### Calculated maximum zone-centre phonon frequency without LO shift, minimum optical phonon frequency and elastic constant C44 of crystals of space group P3m1

For 15 crystals of space group P3m1, the maximum zone-centre phonon frequency without LO shift, minimum optical phonon frequency and elastic constant C44 are given in the following table. The values were obtained from calculations with PET-OMAD-S in UPET 0.3.1. No calculation is needed for the mean atomic mass, since it follows from the formula of each crystal.

```
crystal,"max. phonon at Γ, no LO shift (cm⁻¹)",mean atomic mass (u),min. optical phonon at Γ (cm⁻¹),C44 (GPa)
Si7GeC8,892.28,22.8,93,144
Al3In3PN5,763.05,43.9,33,18
GaB3Sb2N2,886.27,46.7,35,5
MgZn2CdS4,384.13,49.5,42,20
BaGaSiH,1114.63,59.0,113,41
HfMo2CN2,667.58,68.4,102,96
Si2Ge2PbC,802.17,70.1,23,0
Ga2In4As3N3,573.97,72.1,24,23
MgCd2TeS2,297.46,73.5,34,13
NbWCO,755.35,76.2,79,18
HfWMoC3,675.58,82.4,90,198
AlGaInSb3,308.52,96.1,24,20
CdSnTeSe,147.62,109.4,43,12
CdHg3Se2S2,265.86,117.0,19,12
Ge2SnPb3,196.73,147.6,16,10
```

It can be seen that elastic constant C44 and minimum optical phonon frequency mostly rise together: the crystals with a higher elastic constant C44 usually have a higher minimum optical phonon frequency. Not all crystals follow the trend, as Ga2In4As3N3 and CdSnTeSe show. The elastic constant C44 is higher for Ga2In4As3N3 (23 GPa versus 12 GPa), but the minimum optical phonon frequency of Ga2In4As3N3, 24 cm⁻¹, is lower than that of CdSnTeSe, 43 cm⁻¹. A mean elastic constant C44 of 91 GPa is found for the 5 crystals that contain carbon, and one of 17 GPa for all the others. The highest elastic constant C44 in the table is found for HfWMoC3 (198 GPa), and the lowest elastic constant C44 for Si2Ge2PbC (0 GPa).